Entries: 11 crystals with the zinc-blende structure. Columns: mean nearest-neighbour distance, elastic constant C11 and elastic constant C12, as calculated with PET-MAD-S 1.6 in UPET.

| crystal | mean nearest-neighbour distance (Å) | C11 (GPa) | C12 (GPa) |
|---|---|---|---|
| BAs | 2.07 | 251.7 | 67.85 |
| CuO | 1.93 | 174.8 | 167.28 |
| InSb | 2.83 | 62.6 | 35.39 |
| ZnO | 1.97 | 170.9 | 135.55 |
| HgS | 2.57 | 61.1 | 50.05 |
| TaGe | 2.52 | 83.3 | 93.46 |
| ScN | 2.11 | 167.4 | 119.68 |
| CdS | 2.54 | 70.2 | 55.68 |
| PbS | 2.86 | 28.8 | 35.89 |
| InBi | 2.92 | 47.7 | 26.80 |
| HgSe | 2.69 | 54.3 | 41.79 |

The mean nearest-neighbour distance tends to fall as the elastic constant C12 rises, with some exceptions. Not every pair follows this. For TaGe the elastic constant C12 is 93.46 GPa, for BAs it is 67.85 GPa, yet the mean nearest-neighbour distance of TaGe, at 2.52 Å, is larger than the 2.07 Å of BAs. InBi has the largest mean nearest-neighbour distance (2.92 Å), CuO the smallest (1.93 Å).